We ran SCAN calculations in VASP on 9 crystals of space group R-3m, and what you see in the table are the resulting density of states near the Fermi level and Fermi velocity. Just so it's clear, the relaxation of the structures was done earlier, with PBEsol. The mean atomic mass isn't something we calculated. It follows directly from the formula.

\begin{tabular}{lrrr}
\hline
crystal & DOS within 0.2 eV of the Fermi level (states/eV per atom) & mean atomic mass (u) & mean Fermi velocity (×10⁵ m/s) \\
\hline
LiAu & 0.281 & 101.95 & 10.4 \\
AgInTe2 & 0.503 & 119.47 & 6.5 \\
LaPt2Si & 0.428 & 139.29 & 6.4 \\
ZnPbTe2 & 0.167 & 131.94 & 6.3 \\
LaNi2Si & 0.582 & 71.10 & 4.7 \\
Lu2BiAs & 0.165 & 158.46 & 7.3 \\
LaPd2Si & 0.469 & 94.96 & 6.2 \\
ZrCu & 1.031 & 77.39 & 4.1 \\
VMoC2 & 0.536 & 42.73 & 5.4 \\
\hline
\end{tabular}

If you sort by Fermi velocity, the density of states near the Fermi level mostly goes down, so a higher Fermi velocity tends to come with a lower density of states near the Fermi level. If you compare AgInTe2 with ZnPbTe2, it goes against the trend. AgInTe2 has the higher Fermi velocity (6.5 ×10⁵ m/s against 6.3 ×10⁵ m/s), and still its density of states near the Fermi level (0.503 states/eV per atom) is higher than that of ZnPbTe2 (0.167 states/eV per atom). For Fermi velocity, the two ends are LiAu at 10.4 ×10⁵ m/s and ZrCu at 4.1 ×10⁵ m/s. If we go down the group in the series LaNi2Si 4.7 ×10⁵ m/s, LaPd2Si 6.2 ×10⁵ m/s, LaPt2Si 6.4 ×10⁵ m/s, the Fermi velocity keeps rising.